## Summary of band gaps in crystals of space group P1

The table lists the band gaps of 12 crystals of space group P1, calculated with PBEsol in SIESTA. All crystal structures used here come from an earlier relaxation with PBE. Mean atomic masses come from the chemical formulas, not from the calculations.

<table>
<tr><th>crystal</th><th>mean atomic mass (u)</th><th>band gap (eV)</th></tr>
<tr><td>Fe4Ni3PdPt4</td><td>107</td><td>0.0</td></tr>
<tr><td>Cs4NaLi3Si2O8</td><td>42</td><td>3.4</td></tr>
<tr><td>Al4Ga4SiGe3O20</td><td>30</td><td>2.9</td></tr>
<tr><td>Nb8As7P</td><td>81</td><td>0.0</td></tr>
<tr><td>Nb8As5P3</td><td>76</td><td>0.0</td></tr>
<tr><td>Al5InAs3P3</td><td>47</td><td>1.4</td></tr>
<tr><td>LuYNb2O8</td><td>48</td><td>2.8</td></tr>
<tr><td>Al5In3O12</td><td>34</td><td>2.6</td></tr>
<tr><td>Al3Ga2CuO8</td><td>29</td><td>0.4</td></tr>
<tr><td>Pd4As3PBr4</td><td>83</td><td>0.0</td></tr>
<tr><td>Fe4NiPd3Pt4</td><td>115</td><td>0.0</td></tr>
<tr><td>Sc2Al3CuO8</td><td>26</td><td>1.9</td></tr>
</table>

Averaged over the 6 entries that contain oxygen, the band gap is 2.3 eV. For the rest it is 0.2 eV. On the whole, entries whose band gap is larger show a lower mean atomic mass.

Despite a band gap of 3.4 eV, larger than the 1.9 eV of Sc2Al3CuO8, Cs4NaLi3Si2O8 has a mean atomic mass of 42 u, which is higher than the 26 u of Sc2Al3CuO8. Here too the tendency fails, for LuYNb2O8 and Al3Ga2CuO8. LuYNb2O8 has the larger band gap (2.8 eV against 0.4 eV), and still its mean atomic mass is higher (48 u against 29 u for Al3Ga2CuO8).

With PBEsol, calculated band gaps tend to fall below the measured values.